### The effective electron mass and ionisation energy of single layers that contain selenium, as calculated

Below, the effective electron mass and ionisation energy are listed for 11 single layers that contain selenium. These values were obtained from calculations with r2SCAN+rVV10 in VASP.

| crystal | electron mass (mₑ) | ionisation energy (eV) |
|---|---|---|
| Sb4Te3Se3 | 0.13 | 5.152 |
| WMoSe4 | 0.43 | 5.464 |
| Ag2WSe4 | 2.07 | 5.303 |
| PtSnSe4 | 0.44 | 5.765 |
| InSe | 0.20 | 6.269 |
| SnSe | 0.17 | 4.625 |
| WSe2 | 0.32 | 5.356 |
| SnSe2 | 0.32 | 6.336 |
| WMoSe2S2 | 0.43 | 5.710 |
| PtSnSe2S2 | 0.45 | 6.273 |
| BiSbTeSe2 | 0.11 | 5.796 |

The effective electron mass is largest for Ag2WSe4 (2.07 mₑ) and smallest for BiSbTeSe2 (0.11 mₑ). Within this table, the effective electron mass gives no clear indication of the ionisation energy. Averaged over the 4 crystals that contain tungsten, the effective electron mass comes to 0.81 mₑ. The other crystals give a mean of 0.26 mₑ.